Listed below are 20 films that contain oxygen with their surface energy and mean nearest-neighbour distance. All values were computed with rigid-ion Morse using LAMMPS 22 Jul 2025.

| crystal | crystal structure | film | surface energy (J/m²) | mean nearest-neighbour distance (Å) |
|---|---|---|---|---|
| SiGeO4(001) | P-42_1m | 5.6 Å | 1.2 | 1.6530 |
| SiO2(110) | rutile | 9.0 Å | 2.0 | 1.7266 |
| Si3GeO8(100) | Cmmm | 9.1 Å | 2.0 | 1.7348 |
| MgSiO3(100) | C2/m | 10.4 Å | 1.2 | 1.7571 |
| Li2GeO3(100) | Cmc2_1 | 9.7 Å | 0.7 | 1.7792 |
| GeSnO4(010) | P2_1/c | 4.9 Å | 2.0 | 1.8005 |
| TiSiO4(010) | Cmmm | 9.6 Å | 1.8 | 1.8090 |
| TiGeO4(100) | P-42_1m | 9.1 Å | 1.9 | 1.8415 |
| Cu2O(111) | Pn-3m | 9.9 Å | 0.7 | 1.8464 |
| MgGeO3(0001) | R-3 | 18.6 Å | 1.2 | 1.8809 |
| TiSnO4(100) | I-4m2 | 5.7 Å | 1.6 | 1.8995 |
| ZrGeO4(010) | Cmmm | 13.4 Å | 2.1 | 1.9181 |
| ScAlO3(001) | Pnma | 9.8 Å | 2.3 | 1.9206 |
| ZrTiO4(001) | C2/m | 14.4 Å | 2.5 | 1.9233 |
| MgZnO2(100) | Pmn2_1 | 6.6 Å | 1.3 | 1.9328 |
| ZnSnO3(001) | C2/m | 5.9 Å | 1.1 | 1.9545 |
| MgO(110) | zinc blende | 21.2 Å | 1.3 | 1.9719 |
| Mg3Zn2O5(100) | C2/m | 17.1 Å | 2.8 | 2.0321 |
| ZrO2(010) | Pnma | 5.1 Å | 2.6 | 2.0615 |
| BaO(110) | rock salt | 9.9 Å | 1.0 | 2.7139 |

Knowing the surface energy of a crystal in this table says little about its mean nearest-neighbour distance. Of all entries, BaO(110) has the largest mean nearest-neighbour distance, at 2.7139 Å. SiGeO4(001) has the smallest, at 1.6530 Å.